For 17 crystals that contain nickel, the transverse speed of sound, maximum zone-centre phonon frequency without LO shift and bulk modulus listed in the table are results of calculations carried out with SevenNet at the SevenNet-l3i5 level.

| crystal | structure | transverse speed of sound (km/s) | max. phonon at Γ, no LO shift (cm⁻¹) | bulk modulus (GPa) |
|---|---|---|---|---|
| MnFe2NiB2 | Cmm2 | 3.7 | 557.6 | 242 |
| Al4CoNi2Ir | Pmmm | 2.7 | 397.6 | 182 |
| Al4CoNi2Cu | Pmmm | 2.7 | 349.8 | 158 |
| Al6NiRh2Ru3 | Immm | 2.9 | 349.6 | 206 |
| FeNi2Pt | R-3m | 2.5 | 338.8 | 186 |
| Mn2FeNi | P2/m | 3.3 | 332.9 | 221 |
| NiCuIrRu | P4mm | 2.5 | 314.4 | 242 |
| Al4CoNiAg2 | I4mm | 1.8 | 299.7 | 138 |
| MnFeNi9Pt | P4mm | 2.8 | 290.8 | 199 |
| MnFe2Ni7Pd2 | Pmm2 | 2.6 | 274.2 | 168 |
| Ba2CoNiSe4 | P4mm | 1.7 | 226.6 | 47 |
| FeNi2Pt | Pmmm | 2.2 | 220.6 | 196 |
| Ti2Ni | antifluorite | 1.5 | 207.2 | 86 |
| Ni3Sn2Sb | P6/mmm | 1.9 | 205.7 | 108 |
| CoNiSn8 | C222 | 1.3 | 150.6 | 59 |
| NiCuSn8 | C222 | 1.1 | 134.4 | 50 |
| NiPdSn8 | C222 | 1.1 | 128.7 | 53 |

On the whole, the transverse speed of sound and the maximum zone-centre phonon frequency without LO shift rise together: where the transverse speed of sound is higher, the maximum zone-centre phonon frequency without LO shift is usually higher too. A counterexample is provided by MnFeNi9Pt, whose transverse speed of sound is higher than that of FeNi2Pt (R-3m) (2.8 km/s against 2.5 km/s) while its maximum zone-centre phonon frequency without LO shift is lower (290.8 cm⁻¹ against 338.8 cm⁻¹). A mean transverse speed of sound of 1.4 km/s is found for the 4 crystals that contain tin, whereas the others reach an average of 2.5 km/s.